Below are 7 films that contain indium. The band gap, electron affinity and ionisation energy in the table come from LDA calculations run in SIESTA 5.4.2. These runs start from structures that had already been relaxed with PBE.

| crystal | crystal structure | film | band gap (eV) | electron affinity (eV) | ionisation energy (eV) |
|---|---|---|---|---|---|
| AlInCu2Se4(11-20) | P-3m1 | 7.9 Å | 1.6 | 4.16 | 5.771 |
| AlGaIn2N4(11-20) | P3m1 | 8.4 Å | 0.8 | 4.85 | 5.628 |
| AlIn2AsP2(11-20) | P3m1 | 6.2 Å | 0.6 | 4.74 | 5.355 |
| GaInAs2(11-20) | R3m | 6.3 Å | 0.4 | 4.72 | 5.157 |
| Al2InSb2As(11-20) | P3m1 | 6.6 Å | 0.3 | 4.76 | 5.037 |
| Ga3InSb4(11-20) | R3m | 8.9 Å | 0.6 | 4.08 | 4.672 |
| Sc2InN3(001) | Immm | 19.4 Å | 0.5 | 3.25 | 3.738 |

AlInCu2Se4(11-20) has the highest ionisation energy in the table at 5.771 eV, and Sc2InN3(001) the lowest ionisation energy at 3.738 eV. There is a tendency for the band gap to be larger where the ionisation energy is higher. The trend breaks for GaInAs2(11-20) and Ga3InSb4(11-20). Although GaInAs2(11-20) has the higher ionisation energy of the two (5.157 eV and 4.672 eV), its band gap is smaller, at 0.4 eV against 0.6 eV. The mean ionisation energy is 5.448 eV among the 4 crystals that contain aluminium and 4.522 eV among the others.